Poisson's ratio, Debye temperature, mean nearest-neighbour distance and Young's modulus of crystals of space group P1

Here we present Poisson's ratio, Debye temperature, mean nearest-neighbour distance and Young's modulus for 16 crystals of space group P1, all calculated with PET-OMAD-S in UPET.

| crystal | Poisson's ratio | elastic Debye temperature (K) | mean nearest-neighbour distance (Å) | Young's modulus (GPa) |
|---|---|---|---|---|
| Te2Se7 | 0.2010 | 218.4 | 2.51 | 53.7 |
| Ga7Sb3As3P | 0.2524 | 289.4 | 2.46 | 86.8 |
| ZnHgSnSe3S | 0.2561 | 189.5 | 2.43 | 43.2 |
| MgZn3Si4N8 | 0.2569 | 760.6 | 1.82 | 281.4 |
| Ga5InAs2P4 | 0.2671 | 340.8 | 2.38 | 98.0 |
| Ge2SnPbBi4Te10 | 0.2713 | 155.6 | 2.95 | 41.8 |
| Si4SnC | 0.2715 | 476.5 | 2.03 | 135.1 |
| Ga4In2SbAs3P2 | 0.2772 | 282.4 | 2.43 | 81.1 |
| AlGa3In8P12 | 0.2929 | 315.5 | 2.44 | 85.9 |
| ZrHf2Si3N8 | 0.2954 | 482.1 | 1.80 | 184.1 |
| ZnCdHg10Te12 | 0.3156 | 132.7 | 2.72 | 34.7 |
| CdPb3Te2SeS | 0.3163 | 172.6 | 2.98 | 52.8 |
| Zn2Cd3TeSeS3 | 0.3393 | 229.6 | 2.45 | 55.6 |
| ScAlGaBP4 | 0.3401 | 381.2 | 2.19 | 75.2 |
| Mg2ZnCd2HgTe6 | 0.3497 | 161.4 | 2.73 | 35.4 |
| Cu3AgGe2S6 | 0.3567 | 288.0 | 2.25 | 66.4 |

Among these crystals, CdPb3Te2SeS has the largest mean nearest-neighbour distance (2.98 Å) and ZrHf2Si3N8 the smallest (1.80 Å). As a general tendency, the mean nearest-neighbour distance is smaller in crystals whose Debye temperature is higher. The trend does not hold for Ga7Sb3As3P and ZnHgSnSe3S. Although Ga7Sb3As3P has the higher Debye temperature (289.4 K versus 189.5 K), its mean nearest-neighbour distance of 2.46 Å is larger than the 2.43 Å of ZnHgSnSe3S.